Using SevenNet 0.13.0 with SevenNet-l3i5, we computed the outward shift of the neighbours and maximum shift of a host atom of 9 point defects in crystals that contain silicon. The table gives the values.

| crystal | crystal structure | defect | mean outward shift of neighbours (Å) | max. shift of a host atom (Å) |
|---|---|---|---|---|
| Si7Sn | R3m | Sn vacancy, cell of 31 atoms | −0.41 | 0.56 |
| TiSiC2 | P3m1 | C-on-Si antisite, cell of 36 atoms | −0.32 | 0.36 |
| SiGe5N8 | Pm | N vacancy (site 4 of 8), cell of 27 atoms | −0.15 | 0.19 |
| La2CuIr4Si3 | P-4m2 | Ir vacancy (site 1 of 3), cell of 29 atoms | −0.02 | 0.16 |
| Si4Ge3Sn4C5 | Pm | Ge-on-Si antisite (site 2 of 4), cell of 32 atoms | 0.09 | 0.12 |
| CoSi2 | fluorite | Co-on-Si antisite, cell of 48 atoms | 0.15 | 0.16 |
| TiSiN2O | Cc | Ti vacancy, cell of 39 atoms | 0.27 | 0.80 |
| Si3N4 | P31c | Si-on-N antisite (site 2 of 4), cell of 28 atoms | 0.36 | 0.37 |
| ZrSiC2 | P3m1 | Si vacancy (site 2 of 2), cell of 31 atoms | 0.49 | 0.55 |

In this table, the maximum shift of a host atom and the outward shift of the neighbours showed no clear relation to each other. The Ti vacancy in TiSiN2O came out with the largest maximum shift of a host atom, 0.80 Å, while the Ge-on-Si antisite in Si4Ge3Sn4C5 had the smallest maximum shift of a host atom, 0.12 Å. A similar maximum shift of a host atom did not mean a similar outward shift of the neighbours: the Sn vacancy in Si7Sn had 0.56 Å and −0.41 Å, the Si vacancy in ZrSiC2 had 0.55 Å and 0.49 Å.